**Computed volumes per atom of crystals that contain zirconium**

For 7 crystals that contain zirconium, the table gives the volumes per atom as calculated with PBEsol+D3. The calculations were run in GPAW 26.7.0. The mean atomic mass needs no calculation of this kind, since it follows from the formula of each crystal.

```
crystal         structure  mean atomic mass (u)  volume per atom (Å³)
Zr2AlSi              Amm2                 59.38                  17.9
PbZrO3   cubic perovskite                 69.28                  14.0
ZrTiN2             P4/mmm                 41.78                  10.5
ZrC             NiAs type                 51.62                  12.5
ZrB2               P6/mmm                 37.61                   9.9
ZrC             rock salt                 51.62                  12.5
ZrS             rock salt                 61.64                  16.9
```

- There is a general tendency for the volume per atom and the mean atomic mass to rise together, though not in every case.
- Compare Zr2AlSi and PbZrO3: the volume per atom is larger for Zr2AlSi (17.9 Å³, against 14.0 Å³), but the mean atomic mass is lower (59.38 u, against 69.28 u).
- The volume per atom ranges from 9.9 Å³ for ZrB2 to 17.9 Å³ for Zr2AlSi.